Films with (11-20) faces: mean nearest-neighbour distance and surface energy

For each of 7 films with (11-20) faces, the table gives the mean nearest-neighbour distance and surface energy as calculated with MACE-MPA-0+D3(BJ) in MACE 0.3.16.

```
crystal            crystal structure    film  mean nearest-neighbour distance (Å)  surface energy (J/m²)
ZrZnO3(11-20)                    R3c   7.9 Å                                1.993                  1.325
Al2TeC(11-20)                    R3m   3.6 Å                                2.071                  0.692
ScInO3(11-20)                   P3m1  10.1 Å                                2.073                  1.706
Al2GaAsP2(11-20)                P3m1   7.8 Å                                2.345                  0.962
Mg3Se2S(11-20)                  P3m1   4.1 Å                                2.440                  0.567
Cd3Hg2SeS4(11-20)                R3m   8.5 Å                                2.521                  0.413
CdHgSeS(11-20)                  P3m1   4.3 Å                                2.534                  0.323
```

The largest mean nearest-neighbour distance belongs to CdHgSeS(11-20) and the smallest mean nearest-neighbour distance to ZrZnO3(11-20). As a tendency, a larger mean nearest-neighbour distance goes with a lower surface energy. Compare ScInO3(11-20) with ZrZnO3(11-20): the mean nearest-neighbour distance is 2.073 Å against 1.993 Å, so larger for ScInO3(11-20), while the surface energy of ScInO3(11-20) is higher, 1.706 J/m² against 1.325 J/m². A similar mean nearest-neighbour distance does not mean a similar surface energy. For Al2TeC(11-20) and ScInO3(11-20) the mean nearest-neighbour distance is 2.071 Å and 2.073 Å, but the surface energy is 0.692 J/m² and 1.706 J/m².